The table lists 12 crystals of space group P4/mmm together with their band gaps, as calculated with rSCAN in Quantum ESPRESSO. All geometries come from an earlier relaxation with PBEsol. Unlike the other columns, the mean atomic mass comes straight from the formula rather than from the calculations.

| crystal | band gap (eV) | mean atomic mass (u) |
|---|---|---|
| Ta3Ru2 | 0.00 | 149.0 |
| Ti2TaNbRu4 | 0.00 | 96.7 |
| CsRbBr2 | 4.78 | 94.5 |
| Fe6NiPt | 0.00 | 73.6 |
| CsRbCl2 | 5.66 | 72.3 |
| RbAgCl2 | 1.97 | 66.1 |
| MnFe3 | 0.00 | 55.6 |
| KAgCl2 | 1.92 | 54.5 |
| NaAgCl2 | 1.86 | 50.4 |
| Rb2BaZnF6 | 4.72 | 48.8 |
| LiAgCl2 | 1.90 | 46.4 |
| Ti2CN | 0.00 | 30.4 |

- The band gap and the mean atomic mass don't seem to be connected in any clear way here.
- For LiAgCl2 1.90 eV, NaAgCl2 1.86 eV, KAgCl2 1.92 eV, RbAgCl2 1.97 eV, with one element swapped for the next one down the group, the band gap changes direction along the way.
- For the 4 crystals that contain rubidium, the band gap comes to 4.28 eV on average, against 0.71 eV for the remaining ones.